Crystals that contain selenium: calculated Young's modulus and density of states near the Fermi level

We calculate the Young's modulus and density of states near the Fermi level of 6 crystals that contain selenium with PBE+D3(BJ), using VASP 6.6.1, and collect the results in the table below.

| crystal | Young's modulus (GPa) | DOS within 0.2 eV of the Fermi level (states/eV per atom) |
|---|---|---|
| Re2Se3S (P3m1) | 80.29 | 0.72 |
| TaWSe2S2 (P-6m2) | 90.88 | 0.44 |
| TiSeS (P3m1) | 74.77 | 0.25 |
| ZrSe2 (P6_3/mmc) | 40.46 | 0.22 |
| ZrSnSe2S2 (P2/m) | 48.50 | 0.20 |
| PtSnSe2S2 (C2/m) | 59.28 | 0.06 |

The Young's modulus is highest for TaWSe2S2, at 90.88 GPa, and lowest for ZrSe2, at 40.46 GPa. Sort the table by Young's modulus, and the density of states near the Fermi level mostly increases along with it. PtSnSe2S2 does not fit this tendency: its Young's modulus is higher than that of ZrSe2 (59.28 GPa against 40.46 GPa), yet its density of states near the Fermi level is lower, 0.06 states/eV per atom against 0.22 states/eV per atom.